This table collects the calculated work function and mean nearest-neighbour distance of 13 films with (100) faces that contain molybdenum. The unnamed code serves for all calculations, which use PBEsol.

```
crystal           crystal structure                    film  work function (eV)  mean nearest-neighbour distance (Å)
Al3Ru4Mo(100)                I4/mmm                  10.6 Å                4.94                               2.5479
WMoSi4(100)                    C2/m                   3.9 Å                4.47                               2.4910
WMo3C4(100)                    Imm2                   7.2 Å                4.43                               2.1032
Ti2MoGe2(100)                P4/mbm                  13.2 Å                4.31                               2.5478
TiMo8(100)                   I4/mmm                   9.4 Å                4.22                               2.5999
NbW2Mo3(100)                   C2/m                  14.2 Å                4.18                               2.6687
Nb2Mo3(100)                    C2/m                   6.5 Å                4.13                               2.6019
Ta2Mo2CN(100)                 I-4m2                   8.7 Å                4.08                               2.0880
TaMo2(100)                     Fmmm                   7.9 Å                4.04                               2.6306
Ti4MoN5(100)                   C2/m                   8.6 Å                4.03                               1.9833
WMo8(100)                    I4/mmm                   9.4 Å                3.98                               2.6251
Ti3MoSi2C6(100)                  C2                   9.7 Å                3.96                               1.8964
Ti2Ta5W5Mo3(100)                  –  8 Å, Ti at the surface                3.84                               2.6138
```

Of all entries, Al3Ru4Mo(100) shows the largest work function, at 4.94 eV, while Ti2Ta5W5Mo3(100) shows the smallest work function, at 3.84 eV. Across the table, the work function gives no clear indication of the mean nearest-neighbour distance. For the 3 entries that contain tantalum, the average work function comes to 3.99 eV, while the remaining entries average 4.26 eV.